The table below lists the volume per atom, density, elastic constant C13 and Young's modulus of 10 crystals that contain carbon, all calculated with PET-OMat-S in UPET 0.3.1.

| crystal | volume per atom (Å³) | density (g/cm³) | C13 (GPa) | Young's modulus (GPa) |
|---|---|---|---|---|
| ScTaInC (P-6m2) | 16.924 | 8.652 | 54 | 180.85 |
| Ti2Fe4SnC (R-3m) | 12.195 | 7.656 | 93 | 147.14 |
| V2GaC (R3m) | 12.004 | 6.350 | 103 | 284.91 |
| Hf2V4C5 (R-3m) | 11.587 | 8.088 | 178 | 242.44 |
| FeAgC2O6 (R-3) | 11.318 | 4.163 | 48 | 82.35 |
| NbCr2RuC2 (P4mm) | 11.316 | 7.875 | 131 | 236.18 |
| Nb3VWC5 (R3m) | 10.776 | 8.838 | 207 | 413.41 |
| Ta2W4CN5 (P3m1) | 10.536 | 15.489 | 179 | 544.67 |
| Ta3VCrC5 (R3m) | 10.315 | 11.362 | 171 | 421.81 |
| CrMoCN (P-6m2) | 9.223 | 7.831 | 215 | 529.83 |

When we compare the elastic constant C13 with the Young's modulus, we see that a higher elastic constant C13 usually comes with a higher Young's modulus. Ti2Fe4SnC and ScTaInC depart from this pattern. The elastic constant C13 is higher for Ti2Fe4SnC (93 GPa) than for ScTaInC (54 GPa), yet the Young's modulus of Ti2Fe4SnC, at 147.14 GPa, is lower than the 180.85 GPa found for ScTaInC. Although Hf2V4C5 and Ta2W4CN5 are very close in elastic constant C13, at 178 GPa and 179 GPa, their Young's moduli of 242.44 GPa and 544.67 GPa are far apart. Of all the crystals in the table, Ta2W4CN5 has the highest Young's modulus (544.67 GPa) and FeAgC2O6 the lowest (82.35 GPa).